This table holds calculated density, shear modulus and formation energy for 8 crystals that contain tantalum. The calculations used PBEsol and were run in VASP.

```
crystal	structure	density (g/cm³)	shear modulus (GPa)	formation energy (eV/atom)
Zr2TaNbN4	P-6m2	9.62	172.99	-1.61
Ta2MoN3	R32	13.29	216.44	-1.09
LiTaSe2	P6_3/mmc	8.18	52.81	-1.05
TaNbW2Si8	Cmm2	8.63	171.93	-0.50
TaAl5CuMo	P4/mmm	6.62	94.47	-0.23
TaW3	Cmmm	18.87	132.94	-0.06
TiTaW2	F-43m	15.42	81.34	-0.05
Ta2Cu	P4/mmm	13.49	52.66	0.69
```

Where the formation energy is higher, the shear modulus is mostly lower. An exception to this is TaW3. Its formation energy (-0.06 eV/atom) is higher than that of LiTaSe2 (-1.05 eV/atom), yet its shear modulus (132.94 GPa) is higher than the 52.81 GPa of LiTaSe2.